Tabulated band gaps for crystals with the fluorite structure that contain oxygen

The band gaps of 9 crystals with the fluorite structure that contain oxygen were calculated with PBE by means of FLEUR MaX-R8.1. The values are reported in the table below. The geometries had been obtained in advance by relaxation with PBEsol. It should be borne in mind that the mean atomic mass is determined by the chemical formula alone and was not calculated.

| crystal | band gap (eV) | mean atomic mass (u) |
|---|---|---|
| SiO2 | 2.065 | 20.0 |
| TiO2 | 1.144 | 26.6 |
| CrO2 | 0.689 | 28.0 |
| GeO2 | 0.000 | 34.9 |
| ZrO2 | 3.393 | 41.1 |
| RhO2 | 0.000 | 45.0 |
| CeO2 | 2.019 | 57.4 |
| PrO2 | 0.000 | 57.6 |
| HfO2 | 3.847 | 70.2 |

Within this set of crystals, the mean atomic mass shows no evident dependence on the band gap. In the series TiO2 1.144 eV, ZrO2 3.393 eV, HfO2 3.847 eV, in which a single element is replaced by the next one down its group, the band gap rises at each step. It is known that PBE usually gives band gaps smaller than those found by measurement.